Here we list 13 crystals of space group I-4m2 that contain arsenic together with their minimum direct gaps. The values are results of HSE06 calculations that we run in VASP 6.6.1. We relax the crystal structures with PBEsol before these calculations. The mean atomic mass needs no calculation, since the formula fixes it.

```
crystal     minimum direct gap (eV)  mean atomic mass (u)
RbMg2AsSe                       1.4                  57.6
AlIn2Sb2As                      0.8                  95.8
In3As2P                         0.7                  87.5
Al5As4P                         2.3                  46.6
Al2GaAsP2                       2.5                  43.4
Al2InAsP2                       2.5                  50.9
Al3As2P                         2.5                  43.6
Ga2InAs3                        0.9                  79.8
GaIn4As4P                       0.7                  86.0
Al5As3P2                        2.3                  42.2
Ga3As2P                         1.8                  65.0
In2BAs2P                        0.7                  70.2
Al2InSb2As                      1.1                  81.2
```

In most cases, a higher mean atomic mass goes together with a smaller minimum direct gap. Compare Al2InAsP2 with Al5As3P2: Al2InAsP2 has the higher mean atomic mass, 50.9 u against 42.2 u, while its minimum direct gap of 2.5 eV is larger than the 2.3 eV of Al5As3P2. AlIn2Sb2As and GaIn4As4P likewise go against it. With 95.8 u, AlIn2Sb2As has a higher mean atomic mass than GaIn4As4P with 86.0 u, yet the minimum direct gap of AlIn2Sb2As (0.8 eV) is larger than that of GaIn4As4P (0.7 eV). Each step down the group in Al3As2P 2.5 eV, Ga3As2P 1.8 eV, In3As2P 0.7 eV brings a drop in the minimum direct gap. On average, the minimum direct gap comes to 1.1 eV for the 7 crystals that contain indium and to 2.1 eV for the rest.